## Crystals of space group R3m: density, volume per atom, density of states near the Fermi level and formation energy

This page collects calculated density, volume per atom, density of states near the Fermi level and formation energy for 10 crystals of space group R3m. The calculations were carried out in Quantum ESPRESSO at the PBE level.

```
crystal    density (g/cm³)  volume per atom (Å³)  DOS within 0.2 eV of the Fermi level (states/eV per atom)  formation energy (eV/atom)
In2PN                  5.4                  21.1                                                      0.123                       0.097
Si3Ge5Pb2              5.5                  26.2                                                      0.143                       0.213
In5Sb4N                5.5                  32.3                                                      0.189                       0.134
Hf4TiCN4              12.0                  11.5                                                      0.308                      −1.573
HfNbCN                10.7                  11.6                                                      0.340                      −1.138
Al3NiAg                5.3                  15.4                                                      0.495                      −0.054
NbVPC                  6.1                  12.6                                                      0.598                      −0.618
TiAl2Cu                4.5                  15.3                                                      0.599                      −0.085
CrWMoC2               10.8                  11.0                                                      0.619                       0.024
CdNiS2                 4.7                  20.8                                                      0.726                      −0.314
```

For In5Sb4N, a volume per atom of 32.3 Å³ is calculated, which is the largest in the table. The smallest volume per atom is that of CrWMoC2, 11.0 Å³. When the crystals are compared by volume per atom, those with the larger values are mostly found to have a higher formation energy too. An exception is found for NbVPC and CrWMoC2: the volume per atom of NbVPC is larger (12.6 Å³ against 11.0 Å³), yet its formation energy is lower (−0.618 eV/atom against 0.024 eV/atom). The mean volume per atom is 11.7 Å³ for the 4 crystals that contain carbon and 21.9 Å³ for all others.